Densities of crystals of space group P6/mmm

The following table gives the densities of 19 crystals of space group P6/mmm, as calculated with PBE in VASP 6.6.1. The mean atomic mass required no calculation of the crystal and was obtained from the formula alone.

\begin{tabular}{lrr}
\hline
crystal & density (g/cm³) & mean atomic mass (u) \\
\hline
Al2H & 1.57 & 18.3 \\
AlSi2Cl & 2.19 & 29.7 \\
K2SiB2 & 2.21 & 25.6 \\
LiF & 2.40 & 13.0 \\
CaI & 2.74 & 83.5 \\
SrTi2O4 & 3.28 & 35.3 \\
Be2CdS & 3.41 & 40.6 \\
Rb2ZrH4 & 3.46 & 38.0 \\
Na4TmSb & 3.73 & 63.8 \\
V3TeO2 & 4.67 & 52.1 \\
Ta2SiI2 & 6.40 & 128.8 \\
TaC3 & 6.67 & 54.2 \\
Hg2SbI & 6.81 & 162.5 \\
Ta2SiO3 & 6.90 & 73.0 \\
MgTl4 & 6.97 & 168.4 \\
HfPb2Sb3 & 8.57 & 159.7 \\
GaPt2F & 12.81 & 119.7 \\
CuPt6 & 17.23 & 176.3 \\
Os2Re & 21.19 & 188.9 \\
\hline
\end{tabular}

Crystals with a higher density generally also had a higher mean atomic mass. This did not hold for V3TeO2 and CaI. The density of V3TeO2, 4.67 g/cm³, exceeded that of CaI, 2.74 g/cm³, but the mean atomic mass of V3TeO2 was lower, at 52.1 u against 83.5 u. Although its atoms were heavier, CaI was the less dense of the two because they took up more room, with a volume per atom of 50.6 Å³ against 18.5 Å³ for V3TeO2. The tendency was also broken by Ta2SiO3, whose density of 6.90 g/cm³ was higher than the 6.40 g/cm³ of Ta2SiI2, even though its mean atomic mass was lower, at 73.0 u compared with 128.8 u for Ta2SiI2. The heavier atoms of Ta2SiI2 were outweighed by the space they occupied, 33.4 Å³ per atom against 17.6 Å³ for Ta2SiO3, and this made Ta2SiI2 the less dense crystal. The crystals Ta2SiO3 and MgTl4 had nearly the same density (6.90 g/cm³ and 6.97 g/cm³) but clearly different values of mean atomic mass (73.0 u and 168.4 u).